The table holds the defect formation energy, outward shift of the neighbours and maximum shift of a host atom of 8 selenium vacancies in crystals that contain selenium. All values are my own calculations with MACE-MPA-0+D3(BJ), run in MACE 0.3.16.

```
crystal	crystal structure	defect	defect formation energy (eV)	mean outward shift of neighbours (Å)	max. shift of a host atom (Å)
ZrHf2SeS5	P3m1	Se vacancy, cell of 35 atoms	3.10	0.1	0.11
ZrHfSe3S	P3m1	Se vacancy (site 1 of 3), cell of 23 atoms	3.22	0.1	0.13
W2TeSe2S	P3m1	Se vacancy (site 1 of 2), cell of 23 atoms	2.91	-0.2	0.22
GaSe	P6_3/mmc	Se vacancy, cell of 31 atoms	2.92	-0.2	0.22
InSe	P6_3/mmc	Se vacancy, cell of 31 atoms	1.45	-0.3	0.33
Ga3InSeS3	P3m1	Se vacancy, cell of 31 atoms	2.74	0.4	0.41
Sb2Se3	Pnma	Se vacancy (1-fold site), cell of 39 atoms	1.17	-0.5	0.46
CsYCdSe3	Cmcm	Se vacancy (4-fold site), cell of 35 atoms	2.73	-0.3	0.65
```

The Se vacancy in ZrHfSe3S has the highest defect formation energy in the table, 3.22 eV, and the Se vacancy in Sb2Se3 the lowest, 1.17 eV. Crystals with a higher defect formation energy mostly have a smaller maximum shift of a host atom, though not without exceptions. Compare the Se vacancy in ZrHfSe3S with the Se vacancy in ZrHf2SeS5: the first has the higher defect formation energy (3.22 eV against 3.10 eV) and still the larger maximum shift of a host atom (0.13 Å against 0.11 Å). I get a mean defect formation energy of 2.99 eV for the 4 crystals that contain sulfur and 2.07 eV for the remaining ones. The Se vacancy in Ga3InSeS3 and the Se vacancy in CsYCdSe3 are almost equal in defect formation energy, at 2.74 eV and 2.73 eV. Their maximum shifts of a host atom, 0.41 Å and 0.65 Å, are not.